### Density of states near the Fermi level, volume per atom, formation energy and density for a set of crystals of space group P-3m1

Table 1 lists the density of states near the Fermi level, volume per atom, formation energy and density of 10 crystals of space group P-3m1, calculated at the PBE level with the unnamed code.

```
crystal     DOS within 0.2 eV of the Fermi level (states/eV per atom)  volume per atom (Å³)  formation energy (eV/atom)  density (g/cm³)
ZrRuN2                                                           0.70                11.154                      -0.338              8.2
ZrWN2                                                            0.30                11.170                      -0.746             11.3
Al3Ni2                                                           0.27                13.887                      -0.618              4.7
Cu2GeSnO4                                                        0.34                14.446                      -0.800              5.5
PdPt2                                                            1.89                15.489                      -0.024             17.7
Ni2CuAuSn2                                                       0.33                15.798                      -0.057             10.8
Ta2W                                                             1.00                17.438                      -0.052             17.3
CoPtTe2                                                          0.76                19.943                      -0.100             10.6
AuPdSn2                                                          0.39                22.038                      -0.352             10.2
Mn3CdTe4                                                         0.57                24.718                      -0.102              6.6
```

At 1.89 states/eV per atom, the density of states near the Fermi level of PdPt2 is the highest in the table. That of Al3Ni2, 0.27 states/eV per atom, is the lowest. With few exceptions, the formation energy is higher where the density of states near the Fermi level is higher. Exceptions do occur. ZrRuN2 has a higher density of states near the Fermi level than Ni2CuAuSn2 (0.70 states/eV per atom against 0.33 states/eV per atom), yet its formation energy is lower (-0.338 eV/atom against -0.057 eV/atom). Averaged over the 3 crystals that contain tin, the density of states near the Fermi level is 0.35 states/eV per atom. The remaining ones average 0.78 states/eV per atom.